For 10 films with (100) faces, I calculated the band gap, ionisation energy and surface energy with PBEsol, using VASP 6.6.1. The values are collected below.

```
crystal            crystal structure    film  band gap (eV)  ionisation energy (eV)  surface energy (J/m²)
MgZnCdO3(100)                   Imm2  10.0 Å            0.9                   5.582                  1.072
YNbO4(100)                      P2_1  15.3 Å            2.6                   6.837                  1.052
Al2InP3(100)                   I-4m2   5.9 Å            0.4                   5.440                  0.938
AlInAsP(100)                  Pmn2_1   8.2 Å            1.3                   5.404                  0.728
HfCdAs2O8(100)                 I-4m2   6.9 Å            2.7                   7.608                  0.495
Zn5SeS4(100)                    Imm2   3.8 Å            2.8                   6.009                  0.401
Sn2SeS(100)                   Pmn2_1   4.1 Å            0.8                   4.861                  0.297
K3Na2Cl5(100)                   Immm   8.3 Å            4.3                   5.895                  0.289
NbBiTe4(100)                  Pmn2_1   3.8 Å            1.5                   5.506                  0.232
Cd2Hg3Te3Se2(100)               Imm2   9.0 Å            0.7                   5.090                  0.207
```

There is a general tendency for the ionisation energy to be higher in crystals whose band gap is larger, with some departures. Compare Sn2SeS(100) with Al2InP3(100). The band gap is 0.8 eV for Sn2SeS(100) and 0.4 eV for Al2InP3(100), so it is larger for Sn2SeS(100), yet the ionisation energy of Sn2SeS(100), 4.861 eV, is lower than the 5.440 eV of Al2InP3(100). Of the crystals listed, HfCdAs2O8(100) has the highest ionisation energy, at 7.608 eV, while Sn2SeS(100) has the lowest, at 4.861 eV.